Formation energy and minimum direct gap of crystals of three elements

For 9 crystals of three elements I calculated the formation energy and minimum direct gap with PBEsol, using GPAW 26.7.0. The results are in the table.

| crystal | structure | formation energy (eV/atom) | minimum direct gap (eV) |
|---|---|---|---|
| AlGa5As6 | Pmm2 | -0.328 | 0.689 |
| LiAg3S2 | Ibam | -0.359 | 1.342 |
| K4Au6S5 | P31m | -0.579 | 2.098 |
| MgGa2S4 | Cccm | -0.820 | 2.342 |
| NaAgBr2 | P3m1 | -1.024 | 1.554 |
| PbSO3 | Pnma | -1.342 | 3.727 |
| CsZnBr3 | P6_3/mmc | -1.397 | 3.260 |
| SiGeO4 | P1 | -2.180 | 4.230 |
| Hf3SnO8 | Immm | -3.052 | 2.676 |

The formation energy ranged from -3.052 eV/atom for Hf3SnO8 up to -0.328 eV/atom for AlGa5As6. The minimum direct gap and the formation energy tended to move in opposite directions: where the minimum direct gap was larger, the formation energy was mostly lower. This did not hold for PbSO3 compared with Hf3SnO8. With a larger minimum direct gap of 3.727 eV against 2.676 eV, PbSO3 still had a higher formation energy, -1.342 eV/atom against -3.052 eV/atom. Averaged over the 3 crystals that contain oxygen, the formation energy was -2.191 eV/atom. For the others the mean was -0.751 eV/atom.